Using r2SCAN calculations run in VASP 6.6.1, the distance to the site's neighbours and density of states near the Fermi level were determined for 15 point defects in crystals that contain carbon. The results are shown below.

| crystal | crystal structure | defect | mean distance to neighbours (Å) | DOS within 0.4 eV of the Fermi level (states/eV per atom) |
|---|---|---|---|---|
| TiNbAlC | P-3m1 | W-doped, cell of 32 atoms | 2.103 | 0.3 |
| SiGe2C | R3m | 25% S | 2.157 | 0.2 |
| TiC | rock salt | Ta-doped, cell of 32 atoms | 2.183 | 0.2 |
| Ti2TaSiC2 | P-6m2 | 25% W | 2.195 | 0.4 |
| TaMoC2 | Imm2 | 25% W | 2.204 | 0.4 |
| TaNb5C6 | R32 | B-doped, cell of 24 atoms | 2.209 | 0.4 |
| TaNbCN | R-3m | W-doped, cell of 32 atoms | 2.216 | 0.3 |
| HfTi3C2N2 | P4/mmm | Ru-doped, cell of 32 atoms | 2.231 | 0.3 |
| Hf4C3N | Pm-3m | Nb-doped, cell of 32 atoms | 2.273 | 0.2 |
| HfTaC2 | Cm | 8.33% N | 2.282 | 0.3 |
| Hf4CN3 | Cmmm | 16.7% B | 2.287 | 0.2 |
| Hf3CN2 | P-3m1 | 25% B | 2.340 | 0.3 |
| Si4GeSn2C5 | Pm | Bi-doped, cell of 24 atoms | 2.562 | 0.1 |
| Ti4AlAsC2 | P-6m2 | Ga-doped, cell of 32 atoms | 2.998 | 0.5 |
| Ti5Al2C3 | R-3m | 25% Pb | 3.062 | 0.3 |

The distance to the site's neighbours ranges from 2.103 Å for W-doped TiNbAlC to 3.062 Å for Ti5Al2C3 with 25% Pb. Within this set, the distance to the site's neighbours of a crystal gives little indication of its density of states near the Fermi level. Taking the 3 crystals that contain aluminium as one group, their mean distance to the site's neighbours comes to 2.721 Å, against 2.262 Å for all other crystals in the table. The distance to the site's neighbours is nearly identical for Ta-doped TiC and TaMoC2 with 25% W, at 2.183 Å and 2.204 Å, but their density of states near the Fermi level differs markedly, being 0.2 states/eV per atom and 0.4 states/eV per atom respectively.